We calculate the change in volume per atom and distance to the site's neighbours of 16 point defects in crystals that contain tellurium. We use rVV10 and run the calculations in the unnamed code. The table below shows the results.

```
crystal      crystal structure                                           defect  change in volume (%)  mean distance to neighbours (Å)
SiBi4Te7                 P-3m1                                           25% Pb                 -1.16                           3.2491
Ge3Bi2Te6                   Cm                       Sb-doped, cell of 33 atoms                  0.72                           3.0080
HgSnTeSe                    Pm  25% As, −1.6% biaxial strain in the (100) plane                 -1.20                           2.9870
Bi2Te2S                   R-3m                       Si-doped, cell of 35 atoms                 -1.44                           2.9857
Pb2Bi2Te5                P-3m1                       In-doped, cell of 36 atoms                 -0.62                           2.9482
SnSb2Te2Se2                R3m                                           25% Pb                  0.34                           2.8954
GeSb2Te4                   R3m                       Pd-doped, cell of 28 atoms                 -2.99                           2.8903
Sb2Te3                    R-3m                                           25% Cu                 -8.84                           2.8589
ZrMoTe4                 P2_1/m                                         12.5% Ta                 -0.53                           2.8449
Hf3Te2                  I4/mmm                                            10% S                 -1.63                           2.6746
MoTe2                 P6_3/mmc                                           25% Se                 -5.30                           2.6016
Mo4Te5S3                    Cm                                         8.33% As                 -0.19                           2.5939
ReWTeS3                 P2_1/m                       Se-doped, cell of 24 atoms                  0.75                           2.5707
MoTeS                      R3m                                           25% As                  0.56                           2.5643
W2Te3Se                   P3m1                                         16.7% As                 -3.48                           2.5605
WMo3Te4S4                 P3m1                        P-doped, cell of 48 atoms                 -0.26                           2.4821
```

P-doped WMo3Te4S4 shows the smallest distance to the site's neighbours, 2.4821 Å. SiBi4Te7 with 25% Pb shows the largest, 3.2491 Å. The distance to the site's neighbours neither rises nor falls in any clear way with the change in volume per atom here. The 4 crystals that contain bismuth have a mean distance to the site's neighbours of 3.0477 Å. The others have a mean of 2.7104 Å.